Comparison of lattice parameter a, estimated Vickers hardness and Poisson's ratio across crystals of space group P3m1 that contain phosphorus

The following values of lattice parameter a, estimated Vickers hardness and Poisson's ratio were computed for 9 crystals of space group P3m1 that contain phosphorus. All calculations were performed with MACE-MPA-0 in MACE. Whether all of these crystals can actually be made is not shown by calculations of this kind, and some exist only on paper.

| crystal | a (Å) | estimated Vickers hardness (GPa) | Poisson's ratio |
|---|---|---|---|
| Ga3AsPN | 3.73 | 5.2 | 0.311 |
| B3SbAsP | 3.45 | 9.6 | 0.308 |
| AlIn2As2P | 4.21 | 3.9 | 0.318 |
| AlB2AsP2 | 3.46 | 7.6 | 0.283 |
| In3As2P | 4.32 | 3.5 | 0.325 |
| AlGa3SbP3 | 4.00 | 5.2 | 0.285 |
| InBP2 | 3.60 | 3.5 | 0.350 |
| GaBSbP | 3.79 | 6.3 | 0.267 |
| In6As5P | 4.35 | 3.3 | 0.326 |

A tendency can be seen in the table: where the estimated Vickers hardness is higher, the lattice parameter a is usually smaller. An exception to this is found in AlGa3SbP3 and InBP2. The estimated Vickers hardness of AlGa3SbP3 is higher (5.2 GPa against 3.5 GPa), yet its lattice parameter a is larger, at 4.00 Å compared with 3.60 Å. The table may be divided into the 4 crystals that contain boron and the others. The mean lattice parameter a is 3.58 Å in the first group and 4.12 Å in the second.